### Defect formation energy, maximum shift of a host atom, gap between filled and empty levels and outward shift of the neighbours for a set of point defects in crystals that contain thorium

For 6 point defects in crystals that contain thorium, we calculated the defect formation energy, maximum shift of a host atom, gap between filled and empty levels and outward shift of the neighbours with PBEsol, using the unnamed plane-wave code. The results are collected in the table.

| crystal | crystal structure | defect | defect formation energy (eV) | max. shift of a host atom (Å) | gap between filled and empty levels (eV) | mean outward shift of neighbours (Å) |
|---|---|---|---|---|---|---|
| ThCl4 | I4_1/amd | Th vacancy, cell of 29 atoms | 1.107 | 0.56 | 1.5 | 0.26 |
| ThRbCuS3 | Cmcm | Cu vacancy, cell of 35 atoms | 1.609 | 0.23 | 0.0 | 0.21 |
| Th2SeN2 | I4/mmm | N vacancy, cell of 24 atoms | 4.030 | 0.09 | 0.0 | 0.09 |
| ThSiO4 | I4_1/amd | O vacancy, cell of 35 atoms | 5.950 | 0.20 | 2.9 | −0.19 |
| ThSeO | P4/nmm | O vacancy, cell of 23 atoms | 6.061 | 0.05 | 0.4 | 0.05 |
| Th2CeO6 | Immm | Th vacancy, cell of 35 atoms | 18.451 | 0.16 | 0.0 | 0.15 |

With 18.451 eV, the defect formation energy of the Th vacancy in Th2CeO6 is the highest in this table. The defect formation energy of the Th vacancy in ThCl4, 1.107 eV, is the lowest. Crystals with a larger maximum shift of a host atom tend to have a lower defect formation energy. One exception is the O vacancy in ThSiO4, whose maximum shift of a host atom of 0.20 Å is larger than the 0.09 Å of the N vacancy in Th2SeN2, whilst its defect formation energy, 5.950 eV, is higher than 4.030 eV.

Each defect is neutral. Atoms added or removed are exchanged with the pure elements, and the energies are given on that basis.